### Crystals that contain cadmium: elastic constant C33, mean nearest-neighbour distance and bulk modulus

Listed are 12 crystals that contain cadmium. For each, elastic constant C33, mean nearest-neighbour distance and bulk modulus were calculated with SevenNet-l3i5, using SevenNet.

<table>
<tr><th>crystal</th><th>structure</th><th>C33 (GPa)</th><th>mean nearest-neighbour distance (Å)</th><th>bulk modulus (GPa)</th></tr>
<tr><td>GaInCd2O5</td><td>P6_3/mmc</td><td>223.07</td><td>2.105</td><td>130</td></tr>
<tr><td>Sc3AlCd2O8</td><td>R-3m</td><td>219.11</td><td>2.055</td><td>142</td></tr>
<tr><td>Mg2Zn2CdO5</td><td>R3m</td><td>214.51</td><td>2.012</td><td>115</td></tr>
<tr><td>ZnCdGeSnO6</td><td>R3</td><td>186.09</td><td>1.998</td><td>143</td></tr>
<tr><td>Cd4CF4</td><td>I4/mmm</td><td>148.52</td><td>2.325</td><td>81</td></tr>
<tr><td>CdPbO3</td><td>R32</td><td>141.14</td><td>2.234</td><td>113</td></tr>
<tr><td>CdFeIrPb</td><td>P4mm</td><td>136.30</td><td>2.788</td><td>127</td></tr>
<tr><td>CdNi2Si</td><td>P6_3/mmc</td><td>125.36</td><td>2.419</td><td>114</td></tr>
<tr><td>Cd4CCl4</td><td>I4/mmm</td><td>86.17</td><td>2.621</td><td>60</td></tr>
<tr><td>YCd4BiO4</td><td>P4/mmm</td><td>82.54</td><td>2.365</td><td>67</td></tr>
<tr><td>Cd6Se5S</td><td>R3</td><td>75.36</td><td>2.641</td><td>47</td></tr>
<tr><td>Cs2CdF4</td><td>I4/mmm</td><td>52.99</td><td>2.478</td><td>31</td></tr>
</table>

The data show a general tendency for bulk modulus to increase as elastic constant C33 increases. The tendency does not hold for GaInCd2O5 compared with ZnCdGeSnO6. Although GaInCd2O5 has the higher elastic constant C33 (223.07 GPa, against 186.09 GPa for ZnCdGeSnO6), its bulk modulus of 130 GPa is lower than the 143 GPa of ZnCdGeSnO6.

Among the crystals listed, elastic constant C33 is highest for GaInCd2O5 and lowest for Cs2CdF4, with 223.07 GPa and 52.99 GPa respectively. The 6 crystals that contain oxygen have a mean elastic constant C33 of 177.74 GPa. For the others, the mean is 104.12 GPa.